The volume per atom, formation energy and density of crystals of space group Amm2

This table covers 8 crystals of space group Amm2. Its columns show the volume per atom, formation energy and density. Each value is the result of a calculation with PBEsol, done in VASP 6.6.1.

| crystal | volume per atom (Å³) | formation energy (eV/atom) | density (g/cm³) |
|---|---|---|---|
| Zn3Ga2Au3 | 15.9 | −0.13 | 12.081 |
| Ni3PdIr2Si3 | 12.2 | −0.61 | 11.383 |
| Cr2WB3 | 8.9 | −0.50 | 9.926 |
| Zr2Ru3MoSi3 | 15.0 | −0.79 | 8.214 |
| Ti3Ni5 | 12.2 | −0.38 | 7.466 |
| Zr2HfGeO8 | 10.8 | −3.01 | 7.182 |
| BaTi2PbO6 | 12.6 | −2.82 | 7.086 |
| ReSnO5 | 13.9 | −1.45 | 6.567 |

In most cases, the crystal with the higher density also has the higher formation energy. Ni3PdIr2Si3 and Ti3Ni5 go against the trend. The density is 11.383 g/cm³ for Ni3PdIr2Si3 and 7.466 g/cm³ for Ti3Ni5. But the formation energy is −0.61 eV/atom for Ni3PdIr2Si3 and −0.38 eV/atom for Ti3Ni5, so it is lower for Ni3PdIr2Si3. A further case involves Zr2HfGeO8 and ReSnO5. With a density of 7.182 g/cm³, Zr2HfGeO8 is ahead of ReSnO5, which has 6.567 g/cm³. But the formation energy of Zr2HfGeO8 comes to −3.01 eV/atom, and that of ReSnO5 to −1.45 eV/atom. So the formation energy of Zr2HfGeO8 is lower. At the top for density stands Zn3Ga2Au3, with 12.081 g/cm³. At the bottom stands ReSnO5, with 6.567 g/cm³.